We calculate density and Young's modulus for 7 crystals of space group Cm that contain copper with PET-OMat-S, running UPET, and list the results below.

| crystal | density (g/cm³) | Young's modulus (GPa) |
|---|---|---|
| Cu2AuAsSeS3 | 5.716 | 40.52 |
| CdCu3O4 | 5.978 | 47.10 |
| AlNiCu | 6.760 | 138.42 |
| AlCuAg2 | 8.186 | 86.87 |
| CoCu4Ag | 9.181 | 114.69 |
| CuRh | 10.505 | 172.50 |
| CoCu5Pt | 10.980 | 146.06 |

The Young's modulus and the density tend to rise together here: a higher Young's modulus usually comes with a higher density. AlNiCu and AlCuAg2 do not fit the tendency. With the higher Young's modulus (138.42 GPa against 86.87 GPa), AlNiCu still has the lower density (6.760 g/cm³ against 8.186 g/cm³). For the density, CoCu5Pt leads the table with 10.980 g/cm³, and Cu2AuAsSeS3 comes last with 5.716 g/cm³.